Each row is one of 7 point defects in crystals that contain sulfur. The columns hold maximum gap near the Fermi level and maximum atomic spin moment. The values come from B3LYP calculations run in VASP. Geometries were taken from a PBEsol relaxation done beforehand.

| crystal | crystal structure | defect | max. gap near the Fermi level (eV) | max. spin moment of an atom (μB) |
|---|---|---|---|---|
| Cd2TeS | P3m1 | Mn-doped, +3% biaxial strain in the (0001) plane, cell of 36 atoms | 1.472 | 4.4 |
| CrCuS2 | R3m | S-on-Cu antisite, +3% biaxial strain in the (0001) plane, cell of 28 atoms | 1.285 | 3.0 |
| Be4CdSe2S3 | R3m | Be-on-S antisite (site 1 of 3), cell of 40 atoms | 1.336 | 0.4 |
| CsLaS2 | R-3m | La vacancy, +2% biaxial strain in the (0001) plane, cell of 27 atoms | 2.998 | 0.3 |
| Zn2SeS | P3m1 | Zn vacancy (next to 3 S and 1 Se), +3% biaxial strain in the (0001) plane, cell of 35 atoms | 2.253 | 0.2 |
| CdHgS2 | P3m1 | P-doped, cell of 36 atoms | 0.607 | 0.1 |
| MgCdSeS | P3m1 | Sb-doped, cell of 36 atoms | 1.769 | 0.0 |

Knowing the maximum gap near the Fermi level of a crystal here says little about its maximum atomic spin moment. The maximum atomic spin moment ranges from 0.0 μB for Sb-doped MgCdSeS to 4.4 μB for Mn-doped Cd2TeS. The 3 crystals that contain selenium have a mean maximum atomic spin moment of 0.2 μB. The others have a mean of 2.0 μB.